We calculated the longitudinal speed of sound, net spin moment per atom and degree of spin polarisation near the Fermi level of 7 crystals of space group Fm-3m with PBEsol, using the unnamed code, and the results are collected in the table.

```
crystal,longitudinal speed of sound (km/s),net moment per atom (μB),degree of spin polarisation (%)
Ba2RuSnO6,6.159,0.210,89.98
Ba2AlRuO6,6.675,0.282,41.04
Ni7Pd,6.033,0.607,79.49
KBaTi2O6,7.771,0.083,36.31
Ca2GaOsO6,6.731,0.255,7.56
Ni7Au,5.539,0.495,80.37
Ni7Cu,6.117,0.485,73.40
```

Of all the crystals listed, KBaTi2O6 has the highest longitudinal speed of sound (7.771 km/s) and Ni7Au the lowest (5.539 km/s). If we compare the net spin moment per atom with the longitudinal speed of sound, the one generally rises as the other falls, though not in every case. One exception is Ba2AlRuO6 compared with Ba2RuSnO6. Although the net spin moment per atom of Ba2AlRuO6 is larger, at 0.282 μB against 0.210 μB, its longitudinal speed of sound of 6.675 km/s is higher than the 6.159 km/s of Ba2RuSnO6.